# Maximum atomic spin moment and density of states near the Fermi level for a set of point defects in crystals that contain platinum

For 8 point defects in crystals that contain platinum, the table gives the maximum atomic spin moment and density of states near the Fermi level as calculated with r2SCAN+rVV10. The calculations were run in VASP. I should mention that the geometries were relaxed with PBEsol before these calculations were done.

```
crystal	crystal structure	defect	max. spin moment of an atom (μB)	DOS within 0.4 eV of the Fermi level (states/eV per atom)
Fe5Ni3Pt2	P4/mmm	20% Ru	3.0	0.785
Ni5Pt2	R-3m	20% Fe	3.0	0.898
Fe3Pt	Cu3Au type	16.7% Mn	3.6	0.719
FeCo2Ni4Pt	P-4m2	Pt vacancy, cell of 31 atoms	3.0	0.800
FeCoNiPt	Pmmm	25% Cu	3.2	0.499
Fe2PdPt	Cmmm	25% Au	3.2	0.563
MnFe2Ni5Pt4	P4mm	20% Au	3.8	0.615
MnPtSb	P4_2/mmc	25% Cu	4.2	0.383
```

For the 5 crystals that contain nickel, the average maximum atomic spin moment is 3.2 μB. For all the others it is 3.7 μB. Looking down the columns, the crystals with the larger maximum atomic spin moment usually have the lower density of states near the Fermi level. MnFe2Ni5Pt4 with 20% Au and FeCoNiPt with 25% Cu go against this. The maximum atomic spin moment of MnFe2Ni5Pt4 with 20% Au is larger (3.8 μB against 3.2 μB), but its density of states near the Fermi level is higher than that of FeCoNiPt with 25% Cu (0.615 states/eV per atom against 0.499 states/eV per atom).